Table of density, band gap and effective electron mass for crystals of space group C2/c

Below are 7 crystals of space group C2/c. For each one the density, band gap and effective electron mass were calculated with LDA, using SIESTA 5.4.2.

| crystal | density (g/cm³) | band gap (eV) | electron mass (mₑ) |
|---|---|---|---|
| LiMgBO3 | 2.9 | 4.904 | 0.5 |
| NaMgBO3 | 3.1 | 3.918 | 0.5 |
| MgGeO3 | 4.5 | 2.516 | 0.4 |
| Nb2O5 | 5.4 | 2.491 | 1.2 |
| Ca2In2O5 | 5.4 | 1.042 | 0.2 |
| SnF4 | 6.0 | 2.289 | 0.4 |
| Cd2HgF6 | 7.8 | 2.081 | 0.3 |

Crystals with a larger band gap mostly have a lower density. The trend fails for SnF4 and Ca2In2O5. Their band gap values are 2.289 eV and 1.042 eV. Their density values are 6.0 g/cm³ and 5.4 g/cm³. The density of SnF4 is higher, although its band gap is larger. Split the table in two. The 3 crystals that contain magnesium have a mean density of 3.5 g/cm³. The rest have 6.2 g/cm³.